Calculations with r2SCAN in VASP 6.6.1 provided the transverse speed of sound, Poisson's ratio, mean nearest-neighbour distance and shear modulus of 6 crystals that contain potassium, which are presented in the following table.

```
crystal            transverse speed of sound (km/s)  Poisson's ratio  mean nearest-neighbour distance (Å)  shear modulus (GPa)
KI (rock salt)                                1.464             0.27                               3.5474                 6.62
KBr (rock salt)                               1.784             0.27                               3.3042                 8.72
K2PdCl4 (P4/mmm)                              1.857             0.25                               2.5785                 9.18
K2NiAs2 (Cmcm)                                1.966             0.26                               2.7284                13.94
KHf2BiO6 (P4/mmm)                             3.312             0.28                               2.2004                93.56
K2TaNbO6 (Fm-3m)                              4.703             0.24                               2.1636               128.93
```

The data suggest an inverse tendency: where the transverse speed of sound is higher, the mean nearest-neighbour distance is usually smaller. An exception is K2NiAs2. Its transverse speed of sound (1.966 km/s) is higher than that of K2PdCl4 (1.857 km/s), yet its mean nearest-neighbour distance, 2.7284 Å, is larger than the 2.5785 Å of K2PdCl4. With a mean nearest-neighbour distance of 3.5474 Å, KI stands at the top of the set. K2TaNbO6 stands at the bottom, with 2.1636 Å.